## Calculated minimum direct gap, mean nearest-neighbour distance, electron affinity and surface energy for films with (11-20) faces that contain selenium

I ran PBE calculations in GPAW 26.7.0 on 14 films with (11-20) faces that contain selenium, and the table below collects their minimum direct gap, mean nearest-neighbour distance, electron affinity and surface energy.

| crystal | crystal structure | film | minimum direct gap (eV) | mean nearest-neighbour distance (Å) | electron affinity (eV) | surface energy (J/m²) |
|---|---|---|---|---|---|---|
| BeSe(11-20) | wurtzite | 11.0 Å | 3.1 | 2.20 | 2.9 | 0.43 |
| Zn2SeS(11-20) | R3m | 7.9 Å | 2.1 | 2.34 | 3.8 | 0.33 |
| GaCuSeS(11-20) | P3m1 | 7.9 Å | 0.5 | 2.35 | 4.5 | 0.13 |
| LiGaSe2(11-20) | R3m | 16.2 Å | 0.7 | 2.40 | 4.8 | 0.18 |
| ZnHgSeS(11-20) | P3m1 | 8.3 Å | 1.4 | 2.40 | 4.5 | 0.18 |
| ZnHgSe2(11-20) | R3m | 8.5 Å | 1.1 | 2.50 | 4.5 | 0.16 |
| MgPbSeS(11-20) | R3m | 4.0 Å | 2.7 | 2.54 | 2.8 | 0.18 |
| ZnCd2TeSe2(11-20) | P3m1 | 6.6 Å | 1.5 | 2.56 | 4.0 | 0.28 |
| MgCdSe2(11-20) | P3m1 | 6.5 Å | 2.2 | 2.57 | 3.8 | 0.34 |
| Ge2SnTeSe2(11-20) | P3m1 | 4.1 Å | 1.2 | 2.67 | 3.9 | 0.16 |
| CdHgTeSe(11-20) | R3m | 9.1 Å | 1.0 | 2.69 | 4.4 | 0.15 |
| Ge2SnTe2Se(11-20) | P3m1 | 8.4 Å | 0.9 | 2.74 | 4.1 | 0.21 |
| BaPbSeS(11-20) | R3m | 6.8 Å | 1.2 | 2.81 | 2.9 | 0.52 |
| Pb2TeSe(11-20) | R-3m | 4.5 Å | 1.4 | 2.91 | 3.5 | 0.17 |

Of all entries, BeSe(11-20) shows the largest minimum direct gap, 3.1 eV. At the other end is GaCuSeS(11-20), with 0.5 eV. Where the electron affinity is larger, the minimum direct gap is usually smaller. I note an exception in ZnCd2TeSe2(11-20) and BaPbSeS(11-20). The electron affinity is 4.0 eV for ZnCd2TeSe2(11-20) and 2.9 eV for BaPbSeS(11-20), and the minimum direct gap is 1.5 eV and 1.2 eV, so the minimum direct gap of ZnCd2TeSe2(11-20) is larger. Likewise, ZnHgSeS(11-20) and Ge2SnTe2Se(11-20) do not follow the pattern. The larger electron affinity belongs to ZnHgSeS(11-20) (4.5 eV vs. 4.1 eV for Ge2SnTe2Se(11-20)), while the minimum direct gap of ZnHgSeS(11-20), 1.4 eV, is larger than that of Ge2SnTe2Se(11-20), 0.9 eV.